### The distance to the site's neighbours, maximum gap near the Fermi level and substitution energy of cadmium-doped crystals from calculation

Each of the 11 cadmium-doped crystals in the table has been treated with r2SCAN in VASP 6.6.1, and the distance to the site's neighbours, maximum gap near the Fermi level and substitution energy given there are the results of these calculations.

| crystal | crystal structure | defect | mean distance to neighbours (Å) | max. gap near the Fermi level (eV) | substitution energy (eV) |
|---|---|---|---|---|---|
| Al2SiO5 | P-1 | Cd-doped, cell of 32 atoms | 2.16 | 5.24 | 8.169 |
| SrCO3 | R-3c | Cd-doped, cell of 40 atoms | 2.35 | 4.71 | 4.768 |
| ZnGeO3 | R-3 | Cd-doped, cell of 40 atoms | 2.15 | 2.97 | 1.023 |
| Al3As2P | Imm2 | Cd-doped, cell of 30 atoms | 2.58 | 1.75 | 1.867 |
| Al2Ga3InN6 | P3m1 | Cd-doped, cell of 48 atoms | 2.17 | 1.51 | 3.737 |
| Ga2InP3 | P3m1 | Cd-doped, cell of 24 atoms | 2.53 | 1.29 | 1.474 |
| Al3Ga2In3N8 | P3m1 | Cd-doped, cell of 48 atoms | 2.22 | 0.91 | 3.319 |
| InI | Cmcm | Cd-doped, cell of 28 atoms | 3.30 | 0.79 | 0.930 |
| GaTlTe2 | I4/mcm | Cd-doped, cell of 32 atoms | 2.85 | 0.71 | 0.715 |
| NaCrSe2 | R-3m | Cd-doped, cell of 28 atoms | 2.90 | 0.69 | 1.913 |
| NbAu3Te4 | P-43m | Cd-doped, cell of 32 atoms | 2.80 | 0.55 | 0.546 |

At the upper end of the maximum gap near the Fermi level values stands Cd-doped Al2SiO5 with 5.24 eV. The lower end is held by Cd-doped NbAu3Te4, with 0.55 eV. Where the maximum gap near the Fermi level is larger, the distance to the site's neighbours is usually smaller. Counter to this trend, the maximum gap near the Fermi level of Cd-doped Al3As2P (1.75 eV) is larger than that of Cd-doped Al3Ga2In3N8 (0.91 eV), and yet the distance to the site's neighbours of Cd-doped Al3As2P (2.58 Å) is larger than that of Cd-doped Al3Ga2In3N8 (2.22 Å). A further exception is provided by Cd-doped InI and Cd-doped NbAu3Te4. Although Cd-doped InI has the larger maximum gap near the Fermi level (0.79 eV against 0.55 eV), its distance to the site's neighbours is larger than that of Cd-doped NbAu3Te4 (3.30 Å against 2.80 Å). Splitting the table, one finds a mean maximum gap near the Fermi level of 4.31 eV among the 3 crystals that contain oxygen and of 1.02 eV among the others. Defect energies in this section are for neutral defects, with atoms exchanged with the pure elements.